Calculated band gap and formation energy of crystals that contain lutetium

For 9 crystals that contain lutetium, the table gives band gap and formation energy as calculated with vdW-DF-C09 in SIESTA. Unlike the other columns, the mean atomic mass comes from the formula alone.

| crystal | structure | mean atomic mass (u) | band gap (eV) | formation energy (eV/atom) |
|---|---|---|---|---|
| LuAlO3 | R3c | 50.0 | 5.106 | -3.561 |
| LaLuAl2O6 | R3 | 46.4 | 4.860 | -3.581 |
| Lu2O3 | P-3m1 | 79.6 | 3.818 | -3.791 |
| LuGaO3 | cubic perovskite | 58.5 | 2.950 | -2.659 |
| LuVS4 | I4_1/amd | 59.0 | 0.457 | -1.369 |
| Lu2VAsS8 | I-4m2 | 61.0 | 0.446 | -1.133 |
| LuAsS4 | I4_1/amd | 63.0 | 0.000 | -0.898 |
| LuYGa2In4 | Pmm2 | 107.8 | 0.000 | -0.450 |
| LuVS6 | Pm | 52.3 | 0.000 | -1.124 |

Of all entries, LuYGa2In4 has the highest formation energy (-0.450 eV/atom) and Lu2O3 the lowest (-3.791 eV/atom). The band gap mostly falls as the formation energy rises: a higher formation energy tends to mean a smaller band gap.

Exceptions exist. For LuAlO3, the formation energy is -3.561 eV/atom and the band gap 5.106 eV, for Lu2O3 they are -3.791 eV/atom and 3.818 eV, so the formation energy of LuAlO3 is higher while its band gap is larger. Averaged over the 4 crystals that contain oxygen, the formation energy is -3.398 eV/atom, against -0.995 eV/atom for the others.